The following table gives the longitudinal speed of sound, bulk modulus and transverse speed of sound for 11 crystals of three elements. The values are results of SG4 calculations run in VASP.

```
crystal          structure  longitudinal speed of sound (km/s)  bulk modulus (GPa)  transverse speed of sound (km/s)
MgBe7C4              P-43m                               12.34              184.62                             7.679
BaZrO3    cubic perovskite                                6.82              161.97                             3.947
Al2RhRu             P4/mmm                                6.83              217.38                             3.875
Sc2ZnGa             P4/mmm                                5.40               85.13                             3.079
AlCuTe2             Pmn2_1                                3.99               55.70                             2.035
In2SbAs             Pmn2_1                                3.71               48.67                             1.972
In2SbAs               Pmm2                                3.71               48.63                             1.971
In2SbAs              P-4m2                                3.71               48.76                             1.960
SnPb3Te4             Pm-3m                                3.25               46.84                             1.873
Ba2Cu2O3              C2/m                                3.72               48.66                             1.836
Hg2SeS               P-4m2                                3.06               54.63                             1.336
```

Of all crystals listed, MgBe7C4 shows the highest transverse speed of sound (7.679 km/s). At the other end of the range stands Hg2SeS, with 1.336 km/s. The data suggest that longitudinal speed of sound and transverse speed of sound are linked, in the sense that a higher transverse speed of sound is mostly found together with a higher longitudinal speed of sound. The trend does not hold for all pairs. The longitudinal speed of sound of Ba2Cu2O3 is higher than that of In2SbAs (Pmn2_1) (3.72 km/s against 3.71 km/s), but its transverse speed of sound is lower (1.836 km/s against 1.972 km/s).